# Table of density and volume per atom for crystals that contain thorium

Calculations with PET-OMat-S in UPET give the density and volume per atom for each of the 10 crystals that contain thorium in the table.

| crystal | density (g/cm³) | volume per atom (Å³) |
|---|---|---|
| Th3YP8 (Pm) | 6.76 | 21.1 |
| ThP2 (Pnma) | 7.49 | 21.7 |
| ThGeO4 (I4_1/a) | 7.83 | 13.0 |
| ThAsTe (P4/nmm) | 8.72 | 27.6 |
| ThLa (CsCl type) | 8.89 | 34.6 |
| ThSn3 (Cu3Au type) | 9.03 | 27.0 |
| ThGaRh (P-62m) | 10.79 | 20.8 |
| ThAu2Si2 (I4/mmm) | 11.72 | 19.3 |
| ThErAu2 (Pmma) | 13.13 | 25.1 |
| ThIr (Cmcm) | 14.84 | 23.7 |

In this table, the volume per atom and the density show no clear relation to each other. Density follows from two numbers, the mean atomic mass and the volume per atom. Their ratio, in u per Å³, times 1.6605 gives g/cm³. The density ranges from 6.76 g/cm³ for Th3YP8 to 14.84 g/cm³ for ThIr.